Computed band gap and volume per atom of crystals that contain bromine

Calculations with VASP 6.6.1 at the r2SCAN+D3(BJ) level supply the band gap and volume per atom of the 7 crystals that contain bromine assembled in the table.

| crystal | structure | band gap (eV) | volume per atom (Å³) |
|---|---|---|---|
| Be4IBr6Cl | Pm | 5.5 | 27.125 |
| CsBr | P6_3/mmc | 4.7 | 59.508 |
| RbKSeBr3Cl3 | R3m | 2.2 | 29.328 |
| SbSBr | Pnma | 2.0 | 26.796 |
| Ag2IBr | P6_3mc | 1.5 | 29.519 |
| CuBr | wurtzite | 1.0 | 22.171 |
| RbHgBr3 | cubic perovskite | 0.0 | 34.063 |

Within this table, the volume per atom and the band gap show no clear relation to each other.